For 9 crystals of space group P4/mmm, mean nearest-neighbour distance and density were computed at the PBE level using Quantum ESPRESSO 7.5 and are summarized in the table.

```
crystal,mean nearest-neighbour distance (Å),density (g/cm³)
Al4AgPd,2.60,4.81
TlAgI2,3.46,7.07
Mn2CdNi,2.63,7.71
BaNa4S2Cl2,2.81,2.18
MnHgPb2O4,2.26,8.32
SrCaAl2O6,2.05,4.21
Co2AgIr,2.66,12.69
RbYMo2O6,2.14,6.10
V8CN,2.13,5.86
```

The mean nearest-neighbour distance ranges from 2.05 Å for SrCaAl2O6 to 3.46 Å for TlAgI2. The data give no consistent trend linking density to mean nearest-neighbour distance. Mean nearest-neighbour distance is almost the same for Mn2CdNi and Co2AgIr (2.63 Å, 2.66 Å), whereas their density values are 7.71 g/cm³ and 12.69 g/cm³. These calculations do not establish whether all of these crystals can be synthesised. Some are known only as computed structures.